## Volume per atom and effective electron mass of crystals of four elements

We calculated the volume per atom and effective electron mass of 10 crystals of four elements with PBEsol, using SIESTA, and collected the results in the table below.

```
crystal             volume per atom (Å³)  electron mass (mₑ)
K2Ca2SbAs (P4mm)                   35.09                0.24
ZnAl4CdSe8 (C2)                    24.69                0.18
AlGaAg2Se4 (I-4)                   24.53                0.09
Ca3CdI2N2 (Cmm2)                   27.72                0.39
MgZn2CdO4 (P3m1)                   12.81                0.15
Al2InBN4 (P-42m)                   10.33                0.28
Al3GaTe2S4 (Cm)                    25.04                0.33
Li4Sn2S5O (Cm)                     20.10                0.41
NaLaZr2O6 (P4/mmm)                 13.76                0.56
Ti2SnPb3O9 (Cm)                    12.85                1.22
```

Of all entries, K2Ca2SbAs has the largest volume per atom (35.09 Å³) and Al2InBN4 the smallest volume per atom (10.33 Å³). The volume per atom does not follow the effective electron mass in any clear way.